Calculated elastic constant C33, density, bulk modulus and Poisson's ratio of crystals of space group P3m1 that contain nitrogen

This entry collects the elastic constant C33, density, bulk modulus and Poisson's ratio of 11 crystals of space group P3m1 that contain nitrogen. The values are results of MACE-MPA-0 calculations performed with MACE 0.3.16.

| crystal | C33 (GPa) | density (g/cm³) | bulk modulus (GPa) | Poisson's ratio |
|---|---|---|---|---|
| NbMo3C2N2 | 695 | 8.556 | 378.44 | 0.3240 |
| VWCN | 630 | 11.269 | 343.14 | 0.3247 |
| Hf2Mo2CN3 | 551 | 11.039 | 263.16 | 0.3145 |
| Al2BN3 | 529 | 3.250 | 217.60 | 0.3084 |
| ZrHf2TaN4 | 508 | 12.367 | 282.48 | 0.2713 |
| HfNbCN | 479 | 10.658 | 269.45 | 0.2591 |
| ZrHfTiN3 | 418 | 8.880 | 260.03 | 0.2774 |
| TaMo5N6 | 379 | 8.495 | 215.97 | 0.4270 |
| Al3GaPN3 | 275 | 3.640 | 141.78 | 0.2855 |
| ScAl2GaN4 | 271 | 3.952 | 161.98 | 0.3065 |
| GaIn2N3 | 243 | 6.424 | 121.66 | 0.2899 |

The values of bulk modulus lie between 121.66 GPa, found for GaIn2N3, and 378.44 GPa, found for NbMo3C2N2. In general, a higher elastic constant C33 is accompanied by a higher bulk modulus, though the relation is not strict.

The tendency does not hold for Hf2Mo2CN3 and ZrHf2TaN4. With an elastic constant C33 of 551 GPa, Hf2Mo2CN3 lies above ZrHf2TaN4 at 508 GPa, yet the bulk modulus of Hf2Mo2CN3 is lower, with 263.16 GPa against 282.48 GPa. Taking separately the 3 crystals that contain gallium, one obtains a mean bulk modulus of 141.81 GPa. The remaining crystals give 278.78 GPa.